# Table of calculated density of states near the Fermi level and maximum atomic spin moment for films that contain copper

All values of density of states near the Fermi level and maximum atomic spin moment in the table refer to 16 films that contain copper and were computed with SIESTA at the PBE level. All calculations were carried out on structures that had been relaxed beforehand using PBEsol.

| crystal | crystal structure | film | DOS within 0.2 eV of the Fermi level (states/eV per atom) | max. spin moment of an atom (μB) |
|---|---|---|---|---|
| Co2Cu(001) | P2/m | 12.1 Å | 1.033 | 1.739 |
| MnCu2Sn(100) | Ama2 | 4.3 Å | 0.549 | 3.832 |
| AlCoCu(110) | half-Heusler | 3.9 Å | 0.970 | 0.878 |
| CoCu(11-20) | WC type | 3.7 Å | 1.024 | 1.947 |
| TaCo2Cu(11-20) | P3m1 | 5.3 Å | 1.099 | 1.710 |
| Ni3Cu(111) | Cu3Au type | 8.1 Å | 1.318 | 0.540 |
| FeCu(11-20) | R-3m | 8.7 Å | 0.767 | 3.011 |
| NiCuO4(110) | Imma | 6.0 Å | 0.510 | 0.293 |
| Co2NiCu(100) | I4/mmm | 6.9 Å | 1.308 | 1.875 |
| NiCu3(11-20) | R-3m | 7.5 Å | 0.590 | 0.524 |
| CoCu3(001) | C2/c | 7.0 Å | 0.838 | 1.721 |
| MgCuO2(100) | Pmn2_1 | 5.0 Å | 0.460 | 0.592 |
| Ni2Cu(100) | I4/mmm | 6.2 Å | 1.466 | 0.684 |
| CsCuBrCl2(100) | Cmcm | 10.8 Å | 0.802 | 0.450 |
| CoNiCu(110) | I4mm | 3.5 Å | 1.050 | 1.857 |
| Mn2Cu3(100) | C2/m | 3.7 Å | 0.673 | 4.095 |

Of all entries, Mn2Cu3(100) shows the largest maximum atomic spin moment, 4.095 μB, and NiCuO4(110) the smallest, 0.293 μB. The data do not reveal a clear dependence of the maximum atomic spin moment on the density of states near the Fermi level.